# Density and volume per atom for a set of crystals that contain tungsten

This section reports density and volume per atom of 19 crystals that contain tungsten, computed with PBEsol in VASP. Mean atomic masses follow from the formula of each crystal and are not results of the calculations.

```
crystal     structure  density (g/cm³)  mean atomic mass (u)  volume per atom (Å³)
Ir2W             Cmcm            21.68                   189                 14.51
Pt3W2Ge            Cm            18.90                   171                 15.02
Ta2W2Mo          Fmm2            16.79                   165                 16.33
TiW3            Fm-3m            16.03                   150                 15.52
CoNi3W8         Pm-3m            15.16                   142                 15.57
TiWGe           P-62m            10.91                   101                 15.44
TaWN2            Amm2            15.73                    98                 10.36
TaWB2            R-3m            14.15                    97                 11.34
Nb3W2Si3     P6_3/mcm             9.95                    91                 15.25
WMoN2              R3            12.93                    77                  9.88
Nb4WCN4          P3m1             9.74                    62                 10.63
TiTa4Al18W       Cmmm             6.46                    60                 15.43
ReWO6           Fm-3m             7.12                    58                 13.58
Sr2MgWS6         I4/m             4.47                    58                 21.38
Ru3WO8           Pmmm             8.05                    51                 10.58
NbWO5          Pmc2_1             4.88                    51                 17.36
Nb3WO8           Immm             7.12                    49                 11.48
WPO5             Pnma             4.93                    42                 14.18
Al12W            Im-3             3.93                    39                 16.49
```

Of the crystals listed, Sr2MgWS6 has the largest volume per atom, at 21.38 Å³, and WMoN2 the smallest, at 9.88 Å³. Sorting the crystals by volume per atom gives no systematic ordering of the density. Dividing the mean atomic mass (u) by the volume per atom (Å³) and multiplying by 1.6605 gives the density in g/cm³. CoNi3W8 (volume per atom 15.57 Å³) and TiTa4Al18W (volume per atom 15.43 Å³) are nearly matched in volume per atom. Their densities, 15.16 g/cm³ and 6.46 g/cm³, are not.